# Crystals of space group Pmm2: formation energy, minimum optical phonon frequency and maximum zone-centre phonon frequency without LO shift

The table below lists the formation energy, minimum optical phonon frequency and maximum zone-centre phonon frequency without LO shift of 11 crystals of space group Pmm2, calculated with MACE-MPA-0 in MACE.

```json
[
  {"crystal": "SnPb7", "formation energy (eV/atom)": 0.2678, "min. optical phonon at Γ (cm⁻¹)": 11.19, "max. phonon at Γ, no LO shift (cm⁻¹)": 128.91},
  {"crystal": "Cu6Ag6Sn3Sb", "formation energy (eV/atom)": 0.0722, "min. optical phonon at Γ (cm⁻¹)": 29.61, "max. phonon at Γ, no LO shift (cm⁻¹)": 162.15},
  {"crystal": "Hg4Te2SeS", "formation energy (eV/atom)": -0.1689, "min. optical phonon at Γ (cm⁻¹)": 21.96, "max. phonon at Γ, no LO shift (cm⁻¹)": 215.46},
  {"crystal": "Ni2CuSn", "formation energy (eV/atom)": -0.1158, "min. optical phonon at Γ (cm⁻¹)": 90.73, "max. phonon at Γ, no LO shift (cm⁻¹)": 220.47},
  {"crystal": "Pd2SiGe", "formation energy (eV/atom)": -0.4251, "min. optical phonon at Γ (cm⁻¹)": 88.86, "max. phonon at Γ, no LO shift (cm⁻¹)": 276.81},
  {"crystal": "CoPtAsP", "formation energy (eV/atom)": -0.2561, "min. optical phonon at Γ (cm⁻¹)": -60.55, "max. phonon at Γ, no LO shift (cm⁻¹)": 295.80},
  {"crystal": "AlInSbAs", "formation energy (eV/atom)": -0.2196, "min. optical phonon at Γ (cm⁻¹)": 58.63, "max. phonon at Γ, no LO shift (cm⁻¹)": 298.96},
  {"crystal": "TaNb3AsP3", "formation energy (eV/atom)": -0.8619, "min. optical phonon at Γ (cm⁻¹)": 79.15, "max. phonon at Γ, no LO shift (cm⁻¹)": 300.67},
  {"crystal": "Al4Ni2PtIr", "formation energy (eV/atom)": -0.7857, "min. optical phonon at Γ (cm⁻¹)": 59.31, "max. phonon at Γ, no LO shift (cm⁻¹)": 330.25},
  {"crystal": "NbCrW2C4", "formation energy (eV/atom)": -0.0451, "min. optical phonon at Γ (cm⁻¹)": 133.42, "max. phonon at Γ, no LO shift (cm⁻¹)": 615.75},
  {"crystal": "CuAgGeO3", "formation energy (eV/atom)": -0.9528, "min. optical phonon at Γ (cm⁻¹)": 36.09, "max. phonon at Γ, no LO shift (cm⁻¹)": 703.39}
]
```

The formation energy ranges from -0.9528 eV/atom for CuAgGeO3 to 0.2678 eV/atom for SnPb7. Looking down the columns, the crystals with the higher maximum zone-centre phonon frequency without LO shift usually have the lower formation energy. NbCrW2C4 and Pd2SiGe go against this. The maximum zone-centre phonon frequency without LO shift of NbCrW2C4 is higher (615.75 cm⁻¹ against 276.81 cm⁻¹), but its formation energy is higher than that of Pd2SiGe (-0.0451 eV/atom against -0.4251 eV/atom). With maximum zone-centre phonon frequencies without LO shift of 295.80 cm⁻¹ and 300.67 cm⁻¹, CoPtAsP and TaNb3AsP3 hardly differ in this respect. In formation energy, though, they are clearly apart: -0.2561 eV/atom for CoPtAsP and -0.8619 eV/atom for TaNb3AsP3. On average, the formation energy is 0.0747 eV/atom for the 3 crystals that contain tin and -0.4644 eV/atom for the remaining ones.

You will see some negative values among the phonon frequencies. These are how imaginary frequencies are written here, and an imaginary frequency tells us the structure is not stable as given.